## Calculated volume per atom and formation energy for crystals that contain tin

The volume per atom and formation energy of 10 crystals that contain tin were computed at the PET-OMat-S+D3(BJ) level with UPET. The table below collects the results. The mean atomic mass required no calculation. It was determined from the formula of each crystal.

```
crystal,structure,volume per atom (Å³),formation energy (eV/atom),mean atomic mass (u)
SiGeSnN4,Pm,12.75,-0.32,39.4
Ge3Sn3N8,P-6,14.21,0.01,49.0
SnS2,Fd-3m,22.99,-0.55,60.9
Hf3GeSn2N8,Pm,15.41,-0.76,68.4
K2SnBr6,Fm-3m,32.81,-1.48,75.1
SnSeS,Cm,24.27,-0.45,76.6
PtSnSe2S2,C2/m,22.27,-0.42,89.3
Pd3Sn,Cu3Au type,15.81,-0.57,109.5
MgSn2I6,P-31m,38.07,-0.94,113.7
SnBi2Sb2Te7,P-3m1,32.48,-0.20,139.4
```

MgSn2I6 had the largest volume per atom in the table (38.07 Å³), and SiGeSnN4 had the smallest volume per atom (12.75 Å³). Crystals with a larger volume per atom mostly had a higher mean atomic mass as well.

Against this tendency, the mean atomic mass of K2SnBr6 (75.1 u) was lower than that of Pd3Sn (109.5 u), even though its volume per atom was larger (32.81 Å³ against 15.81 Å³). A similar volume per atom did not mean a similar mean atomic mass: K2SnBr6 and SnBi2Sb2Te7 had 32.81 Å³ and 32.48 Å³, yet 75.1 u and 139.4 u. The 3 crystals that contain germanium had a mean volume per atom of 14.12 Å³, the others one of 26.96 Å³.